The table below lists the work function and density of states near the Fermi level of 17 films that contain tungsten, calculated with LDA in VASP. The geometries used here come from an earlier relaxation with PBEsol.

```
crystal         crystal structure                     film  work function (eV)  DOS within 0.2 eV of the Fermi level (states/eV per atom)
IrWO4(100)                P-42_1m                    6.9 Å                 5.5                                                      0.374
IrW(100)                        –  11 Å, Ir at the surface                 5.3                                                      0.720
WP2(010)                   Cmc2_1                    5.6 Å                 5.2                                                      0.830
Ir3Ru2W5(100)                   –  11 Å, Ru at the surface                 5.1                                                      0.833
CoW2B2(100)                  Immm                    9.5 Å                 5.0                                                      0.476
WMoSi4(110)                  Imma                    7.8 Å                 5.0                                                      0.446
VW(010)                      Cmmm                   11.0 Å                 5.0                                                      0.879
Ta2W(110)                       –   14 Å, W at the surface                 5.0                                                      1.138
HfW(110)                CsCl type                    7.0 Å                 4.8                                                      1.330
WN(11-20)                 WC type                   14.2 Å                 4.8                                                      0.501
WGe2(110)                  I4/mmm                   11.7 Å                 4.6                                                      0.616
NbW2SiGe5(010)                 Cm                    9.3 Å                 4.5                                                      0.706
TiWO4(100)                   Pmma                    5.9 Å                 4.5                                                      0.183
ReW4(0001)                   R-3m                   13.6 Å                 4.3                                                      0.558
HfWO4(101)                 P4/mmm                   11.5 Å                 4.1                                                      0.571
WO2(001)                   rutile                    8.0 Å                 4.0                                                      0.472
TiWC(11-20)                  P3m1                    7.5 Å                 3.9                                                      0.805
```

In this table, the density of states near the Fermi level and the work function show no clear relation. Averaged over the 4 crystals that contain oxygen, the density of states near the Fermi level is 0.400 states/eV per atom. For the rest it is 0.757 states/eV per atom. At the top of the range in density of states near the Fermi level sits HfW(110) with 1.330 states/eV per atom, and at the bottom TiWO4(100) with 0.183 states/eV per atom.